**Calculated values: distance to the site's neighbours and maximum gap near the Fermi level of point defects in crystals that contain hydrogen**

All values in the table were calculated with rev-vdW-DF2 in VASP 6.6.1 and give the distance to the site's neighbours and maximum gap near the Fermi level of 12 point defects in crystals that contain hydrogen.

\begin{tabular}{lrrrr}
\hline
crystal & crystal structure & defect & mean distance to neighbours (Å) & max. gap near the Fermi level (eV) \\
\hline
LiHO & P4/nmm & Mg-doped, cell of 48 atoms & 1.97 & 3.6 \\
H6C6Br3N & P2\_1/m & I-doped, cell of 32 atoms & 2.12 & 3.4 \\
ScHO2 & Cmc2\_1 & 12.5\% N & 1.04 & 3.2 \\
Mg2H2O3 & P-3m1 & F-doped, cell of 28 atoms & 2.28 & 2.9 \\
PbHClO & Pnma & Sb-doped, cell of 32 atoms & 2.21 & 2.2 \\
ZnCdH4O4 & P2/m & Al-doped, cell of 40 atoms & 1.94 & 1.9 \\
SiH & P-3m1 & Al-doped, cell of 36 atoms & 1.60 & 1.7 \\
CdH2O2 & P-3m1 & In-doped, +1\% biaxial strain in the (0001) plane, cell of 30 atoms & 2.24 & 1.2 \\
Li2CuAgH4O4 & P2 & Mg-doped, cell of 24 atoms & 1.99 & 0.3 \\
Sn2H2S & C2/m & N-doped, cell of 30 atoms & 2.93 & 0.3 \\
MnH2O2 & C2/m & Bi-doped, cell of 30 atoms & 2.50 & 0.2 \\
NiH2O2 & P-3m1 & 8.33\% N, +0.75\% biaxial strain in the (0001) plane & 1.03 & 0.2 \\
\hline
\end{tabular}

The distance to the site's neighbours is largest for N-doped Sn2H2S (2.93 Å) and smallest for NiH2O2 with 8.33% N (1.03 Å). The maximum gap near the Fermi level and the distance to the site's neighbours show no clear relation in this table.